Computed distance to the site's neighbours, density of states near the Fermi level and change in volume per atom of point defects in crystals that contain germanium

All 20 point defects in crystals that contain germanium in the table were calculated in VASP with r2SCAN, and the distance to the site's neighbours, density of states near the Fermi level and change in volume per atom given are the resulting values.

| crystal | crystal structure | defect | mean distance to neighbours (Å) | DOS within 0.4 eV of the Fermi level (states/eV per atom) | change in volume (%) |
|---|---|---|---|---|---|
| Si7Ge | R-3m | Mg-doped, cell of 32 atoms | 2.69 | 0.46 | 2.060 |
| Ti2Si3Ge | C222 | 5.56% Ga | 2.72 | 0.37 | 0.649 |
| Ni4Si3Ge | R3 | 6.25% Fe | 2.57 | 0.35 | -0.766 |
| LaCu2Ge2 | I4/mmm | 25% Al | 2.48 | 0.33 | 0.831 |
| LiPd2Ge | Heusler | 12.5% Al | 2.60 | 0.43 | -0.266 |
| SiGeC | C2/m | 25% Ga | 2.01 | 0.06 | 0.346 |
| TiSiGe | Fdd2 | 25% Zr | 2.81 | 0.33 | 4.312 |
| SiGeSn | P3m1 | Sb-doped, cell of 24 atoms | 2.63 | 0.20 | 0.383 |
| Si3Ge5C2 | Cm | 10% Sb | 2.59 | 0.10 | 2.710 |
| SiGe3Sn2 | P3m1 | In-doped, cell of 24 atoms | 2.59 | 0.14 | -0.212 |
| SrPd2Ge2 | I4/mmm | Au-doped, cell of 25 atoms | 2.59 | 0.49 | 0.764 |
| GeSn | P-3m1 | 25% P | 2.54 | 0.19 | -1.163 |
| Ta6SiGe | Pm-3 | As-doped, cell of 32 atoms | 2.89 | 0.85 | 0.262 |
| Si3Ge2C | P3m1 | Sn-doped, cell of 24 atoms | 2.48 | 0.13 | 2.506 |
| PdIrGe | P4/nmm | Pb-doped, cell of 24 atoms | 2.70 | 0.64 | 2.541 |
| Si3Ge7C6 | Cm | 8.33% P | 2.38 | 0.13 | 4.104 |
| Mo3Ge | Pm-3n | 12.5% Al | 2.76 | 0.48 | 0.036 |
| Ge4Sn | Imm2 | 6.25% As | 2.53 | 0.14 | 1.444 |
| PdPtSiGe | Pm | 12.5% Ga | 2.68 | 0.26 | -0.299 |
| Si4GeSn2C5 | P3m1 | 6.25% Bi | 2.35 | 0.09 | 3.004 |

Crystals with a larger distance to the site's neighbours mostly show a higher density of states near the Fermi level as well, with some exceptions. Comparing TiSiGe with 25% Zr and Au-doped SrPd2Ge2 shows an exception. The distance to the site's neighbours is larger for TiSiGe with 25% Zr (2.81 Å) than for Au-doped SrPd2Ge2 (2.59 Å). The density of states near the Fermi level, however, is lower for TiSiGe with 25% Zr (0.33 states/eV per atom) than for Au-doped SrPd2Ge2 (0.49 states/eV per atom). Of the crystals in the table, 5 contain carbon. Their mean density of states near the Fermi level is 0.10 states/eV per atom, while that of the others is 0.38 states/eV per atom.